**Calculated band gap and electron affinity of films that contain boron**

The table lists the band gap and electron affinity of 14 films that contain boron, as calculated with PBE in CP2K 2026.2.

```
crystal             crystal structure                     film  band gap (eV)  electron affinity (eV)
In2BN3(110)                         –   11 Å, B at the surface           0.22                    5.96
AlBAs2(110)                      C2/m                    3.5 Å           0.29                    4.63
BAs(110)                  zinc blende                   16.9 Å           0.43                    4.55
BN(110)                             –    9 Å, B at the surface           2.32                    4.32
In2B2AsP3(11-20)                    –   7 Å, As at the surface           0.51                    4.25
InBP2(11-20)                        –    7 Å, P at the surface           0.61                    4.24
B2PN(11-20)                      P3m1                    8.7 Å           0.89                    3.84
In2B2P3N(11-20)                     –    7 Å, N at the surface           0.81                    3.79
AlGaB2N4(010)                       –  10 Å, Ga at the surface           1.58                    3.56
AlB2N3(100)                      Imm2                    6.8 Å           2.23                    3.29
LaBO3(010)                     P2_1/m                   10.3 Å           4.00                    2.33
CsNa2BO3(100)                       –    9 Å, O at the surface           1.64                    2.30
Cs3Na6B3Se2O7(100)                  –   9 Å, Se at the surface           1.62                    1.65
Sr2MgB2O6(100)                   C2/m                   12.0 Å           3.38                    1.00
```

A larger electron affinity is in general accompanied by a smaller band gap. One departure is seen for BN(110), whose electron affinity of 4.32 eV is larger than the 3.79 eV of In2B2P3N(11-20), while its band gap of 2.32 eV is larger than the 0.81 eV of In2B2P3N(11-20).

Averaged over the 4 crystals that contain oxygen, the band gap is 2.66 eV, compared with 0.99 eV for the rest of the table. BN(110) and In2B2AsP3(11-20) are nearly alike in electron affinity (4.32 eV and 4.25 eV) yet differ clearly in band gap (2.32 eV and 0.51 eV).